The density of states near the Fermi level, maximum shift of a host atom and defect formation energy of 11 point defects in crystals that contain phosphorus were calculated with r2SCAN by means of VASP. The values are reported in the table below.

\begin{tabular}{lrrrrr}
\hline
crystal & crystal structure & defect & DOS within 0.4 eV of the Fermi level (states/eV per atom) & max. shift of a host atom (Å) & defect formation energy (eV) \\
\hline
HfCu2P2 & P-3m1 & Hf vacancy, cell of 29 atoms & 0.31 & 0.051 & 4.431 \\
Y3InP4 & Pm-3m & P vacancy (next to 6 Y), cell of 31 atoms & 0.20 & 0.060 & 3.373 \\
Al2InPN2 & P3m1 & N vacancy (next to 3 Al and 1 In), cell of 23 atoms & 0.14 & 0.362 & 3.343 \\
B3PN2 & P3m1 & B vacancy (next to 3 N), cell of 23 atoms & 0.19 & 0.192 & 3.292 \\
GaBAsP & P3m1 & Ga interstitial, cell of 37 atoms & 0.11 & 1.394 & 2.469 \\
TaWMo2P4 & Amm2 & Mo vacancy (site 1 of 2), cell of 23 atoms & 0.33 & 0.069 & 2.193 \\
Mg3Sb2P4 & P-43m & Sb vacancy (site 2 of 2), cell of 35 atoms & 0.17 & 0.232 & -0.192 \\
Al4Ga2PN5 & P3m1 & N interstitial, cell of 37 atoms & 0.08 & 0.945 & -0.579 \\
TaNbAsP & Cm & P-on-As antisite (next to 2 Nb and 4 Ta), cell of 24 atoms & 0.20 & 0.048 & -0.665 \\
KSrNbPO6 & F-43m & Sr-on-K antisite, cell of 40 atoms & 0.45 & 0.035 & -1.423 \\
Hf2Nb2PC2N & I4/mmm & N-on-P antisite, cell of 32 atoms & 0.39 & 0.168 & -2.338 \\
\hline
\end{tabular}

Crystals with a larger maximum shift of a host atom tend to have a lower density of states near the Fermi level. An exception is provided by the N-on-P antisite in Hf2Nb2PC2N and the P-on-As antisite in TaNbAsP. The maximum shift of a host atom is larger for the N-on-P antisite in Hf2Nb2PC2N, at 0.168 Å compared with 0.048 Å, yet the density of states near the Fermi level of the N-on-P antisite in Hf2Nb2PC2N is higher, at 0.39 states/eV per atom compared with 0.20 states/eV per atom. Among the crystals listed, the Ga interstitial in GaBAsP has the largest maximum shift of a host atom, at 1.394 Å, whereas the smallest maximum shift of a host atom, 0.035 Å, belongs to the Sr-on-K antisite in KSrNbPO6.

Energies are given for neutral defects. The pure elements serve as the reservoirs with which atoms are exchanged.